Table of mean nearest-neighbour distance and density for crystals of space group R3m

The following mean nearest-neighbour distance and density of 14 crystals of space group R3m were calculated with Quantum ESPRESSO at the PBEsol level. The mean atomic mass is not a calculated result but follows from the formula.

```
crystal     mean nearest-neighbour distance (Å)  mean atomic mass (u)  density (g/cm³)
Al8SbAs2P5                                 2.40                  40.1             3.03
ScAlO3                                     1.86                  24.0             3.96
KLaBrN                                     2.77                  68.0             4.58
Si9Sn7                                     2.49                  67.7             4.34
NbAg3TeS3                                  2.43                  80.0             4.94
GaIn4As3P2                                 2.54                  81.6             5.21
HgPbAsBr                                   2.66                 140.7             6.62
AgInTe2                                    2.74                 119.5             5.97
Ga3In2N5                                   1.99                  50.9             6.50
ZrSi3C4                                    1.92                  27.9             3.98
MgTiO3                                     1.87                  24.0             3.44
Ga7Sb3As4                                  2.50                  82.4             5.43
InTlSe2                                    2.88                 119.3             7.57
YSc2Al2N5                                  2.18                  30.3             4.73
```

InTlSe2 has the largest mean nearest-neighbour distance in the table (2.88 Å), and ScAlO3 has the smallest mean nearest-neighbour distance (1.86 Å). Crystals with a larger mean nearest-neighbour distance mostly have a higher mean atomic mass as well, though not without exception.

KLaBrN and Ga7Sb3As4 go against this tendency: KLaBrN has the larger mean nearest-neighbour distance (2.77 Å against 2.50 Å), yet its mean atomic mass is lower (68.0 u against 82.4 u). With mean nearest-neighbour distances of 2.77 Å and 2.74 Å, KLaBrN and AgInTe2 are almost alike in mean nearest-neighbour distance, yet their mean atomic masses differ clearly: 68.0 u against 119.5 u.